Minimum direct gaps for a set of crystals that contain gallium

Using GPAW 26.7.0 with PBEsol, minimum direct gaps were computed for 9 crystals that contain gallium, and these values make up the table below. Keep in mind that the mean atomic mass follows from the formula alone.

```
crystal	structure	mean atomic mass (u)	minimum direct gap (eV)
ScGaO3	C2/m	32.5	3.4
Ga2O3	C2/m	37.5	2.1
AlGa3As2P2	P3m1	56.0	1.1
ScGaCu2O4	P-3m1	38.2	1.5
Ba2YGaS5	Cmc2_1	66.0	1.6
Al5GaSb6	Cm	77.9	0.9
Al5GaAg6O12	P-31m	43.5	1.5
AlGa3Sb4	Pmm2	90.4	0.3
AlGaInAs3	C222_1	72.7	0.6
```

At the top of the range stands ScGaO3, with a minimum direct gap of 3.4 eV. At the bottom stands AlGa3Sb4, with 0.3 eV. Next, set mean atomic mass against minimum direct gap. On the whole, the crystals with a higher mean atomic mass are those with a smaller minimum direct gap. Ba2YGaS5 runs against this trend. Its mean atomic mass is higher than that of ScGaCu2O4 (66.0 u against 38.2 u), yet its minimum direct gap is larger (1.6 eV against 1.5 eV). Among the crystals, 5 contain aluminium. Their mean minimum direct gap is 0.9 eV, while that of the others is 2.1 eV.